Calculations with rSCAN in VASP gave the density, effective electron mass, effective hole mass and formation energy shown here. The table contains 9 crystals that contain silicon.

| crystal | density (g/cm³) | electron mass (mₑ) | hole mass (mₑ) | formation energy (eV/atom) |
|---|---|---|---|---|
| SiGeO4 (C2) | 2.93 | 0.614 | 2.76 | -2.3982 |
| Si2GeSnO8 (Pmmm) | 5.59 | 0.321 | 1.44 | -2.2393 |
| HfPtSi (half-Heusler) | 11.98 | 1.055 | 0.40 | -1.1101 |
| Ti4PdPt3Si2Sn2 (Cmm2) | 8.94 | 1.627 | 0.77 | -0.8759 |
| Si3Ge3N8 (R-3m) | 5.41 | 0.364 | 0.81 | -0.6512 |
| TiSiC2 (R3m) | 3.55 | 0.734 | 1.37 | -0.2210 |
| Ti3Si5C8 (P-4) | 3.48 | 0.683 | 1.56 | -0.2167 |
| TiSiC2 (P-4m2) | 3.55 | 0.522 | 1.23 | -0.1785 |
| Zr3Si5C8 (P-4) | 4.28 | 0.499 | 0.81 | -0.1378 |

In most cases, the crystal with the higher density has the smaller effective hole mass. Some pairs break this pattern. Si2GeSnO8 and TiSiC2 (P-4m2) go against this tendency. Si2GeSnO8 has the higher density of the two (5.59 g/cm³ against 3.55 g/cm³). Yet its effective hole mass is larger (1.44 mₑ against 1.23 mₑ). The 4 crystals that contain carbon have a mean density of 3.71 g/cm³. The other crystals have a mean of 6.97 g/cm³.